SIESTA calculations with optB88-vdW provided the volume per atom, density and band gap of the 10 crystals that contain lithium in the table. Unlike the other columns, the mean atomic mass is obtained directly from the formula and not from the calculations.

```
crystal             volume per atom (Å³)  density (g/cm³)  mean atomic mass (u)  band gap (eV)
Li8SO3 (Pm-3m)                      10.3            1.829                  11.3            3.4
Li2TaNbO6 (C2)                      12.1            5.272                  38.4            3.5
LiAl3 (Cu3Au type)                  16.8            2.173                  22.0            0.0
Li8S3O (Pm-3m)                      13.9            1.671                  14.0            3.2
LiBiO3 (R-3)                        13.1            6.711                  52.8            0.7
Li2GaIr (F-43m)                     13.6            8.411                  69.0            0.0
Li2TaVO6 (R3)                       10.2            5.567                  34.2            2.4
LiMg (CsCl type)                    20.2            1.285                  15.6            0.0
Li2O (Pn-3m)                        12.4            1.329                  10.0            2.7
LiBi (P4/mmm)                       24.4            7.346                 108.0            0.0
```

The density is highest for Li2GaIr, at 8.411 g/cm³, and lowest for LiMg, at 1.285 g/cm³. A higher density tends to accompany a higher mean atomic mass, though not in every case. Although Li8SO3 has a higher density than LiMg (1.829 g/cm³ and 1.285 g/cm³), its mean atomic mass of 11.3 u is lower than the 15.6 u of LiMg. Although its atoms are heavier, LiMg is the less dense of the two because they occupy more space, with a volume per atom of 20.2 Å³ against 10.3 Å³ for Li8SO3.